# Calculated values of mean nearest-neighbour distance and surface energy for films with (11-20) faces

Using UPET 0.3.1, we computed the mean nearest-neighbour distance and surface energy of 16 films with (11-20) faces at the PET-OMAD-S level. The results are listed in the table.

| crystal | crystal structure | film | mean nearest-neighbour distance (Å) | surface energy (J/m²) |
|---|---|---|---|---|
| ZnCdSe2(11-20) | P3m1 | 10.5 Å | 2.46 | 0.28 |
| MgTe(11-20) | wurtzite | 4.6 Å | 2.73 | 0.30 |
| CdSnP2(11-20) | P3m1 | 4.2 Å | 2.45 | 0.47 |
| GaInAs2(11-20) | R3m | 8.3 Å | 2.49 | 0.53 |
| AlGa3SbAs3(11-20) | P3m1 | 10.3 Å | 2.46 | 0.54 |
| PdTe2(11-20) | CdI2 type | 6.1 Å | 2.62 | 0.65 |
| Ca2TeSe(11-20) | R-3m | 8.7 Å | 2.88 | 0.69 |
| InAg2Au(11-20) | P3m1 | 7.5 Å | 2.77 | 0.77 |
| MgAl(11-20) | R-3m | 9.1 Å | 2.86 | 0.79 |
| Si3C(11-20) | R3m | 9.9 Å | 2.00 | 0.90 |
| Al2CS(11-20) | R3m | 5.2 Å | 1.99 | 1.37 |
| AuPd(11-20) | R-3m | 7.1 Å | 2.72 | 1.60 |
| AuPt(11-20) | WC type | 4.2 Å | 2.63 | 1.73 |
| MoP(11-20) | WC type | 11.3 Å | 2.41 | 2.54 |
| PtIr(11-20) | R-3m | 6.9 Å | 2.62 | 2.60 |
| CuRu3(11-20) | P-6m2 | 8.1 Å | 2.52 | 3.07 |

The mean nearest-neighbour distance ranges from 1.99 Å for Al2CS(11-20) to 2.88 Å for Ca2TeSe(11-20). The surface energy does not follow the mean nearest-neighbour distance in any clear way across the table.